# Calculated values: elastic constant C44, elastic constant C11 and transverse speed of sound of crystals that contain copper

The following 11 crystals that contain copper are shown with elastic constant C44, elastic constant C11 and transverse speed of sound. The calculations used EAM and were run in LAMMPS 22 Jul 2025.

| crystal | C44 (GPa) | C11 (GPa) | transverse speed of sound (km/s) |
|---|---|---|---|
| Co3NiCu (R3m) | 56.15 | 281.01 | 2.74 |
| Al3CuPt (P3m1) | 21.78 | 108.41 | 1.33 |
| CoNi3Cu8Ag4 (P3m1) | 27.10 | 153.27 | 1.82 |
| Fe5Cu3 (R-3m) | 30.50 | 207.55 | 2.01 |
| NiCu2Pt (R-3m) | 44.70 | 246.27 | 1.97 |
| Cu4Pt (R-3m) | 37.25 | 210.81 | 1.83 |
| Cu3Au (Cu3Au type) | 46.64 | 116.35 | 1.41 |
| Co3CuAg2 (P3m1) | 35.40 | 203.38 | 2.12 |
| Al2CuAg (R3m) | 32.31 | 166.35 | 2.43 |
| CoCu6Ag (P4/mmm) | 46.67 | 128.25 | 1.80 |
| Co3Cu5 (P-6m2) | 15.86 | 159.13 | 1.50 |

The transverse speed of sound ranges from 1.33 km/s for Al3CuPt to 2.74 km/s for Co3NiCu. Crystals with a higher transverse speed of sound mostly have a higher elastic constant C11 too. One exception is Al2CuAg against NiCu2Pt. Al2CuAg has the higher transverse speed of sound (2.43 km/s against 1.97 km/s), but its elastic constant C11 is lower: 166.35 GPa against 246.27 GPa. Co3CuAg2 against Cu4Pt is a further exception. For Co3CuAg2 the transverse speed of sound is 2.12 km/s, for Cu4Pt it is 1.83 km/s, so Co3CuAg2 has the higher transverse speed of sound. The elastic constant C11 of Co3CuAg2 is 203.38 GPa, which is lower than 210.81 GPa. For transverse speed of sound, Cu4Pt and CoCu6Ag are close, at 1.83 km/s and 1.80 km/s. For elastic constant C11 they are far apart, at 210.81 GPa and 128.25 GPa.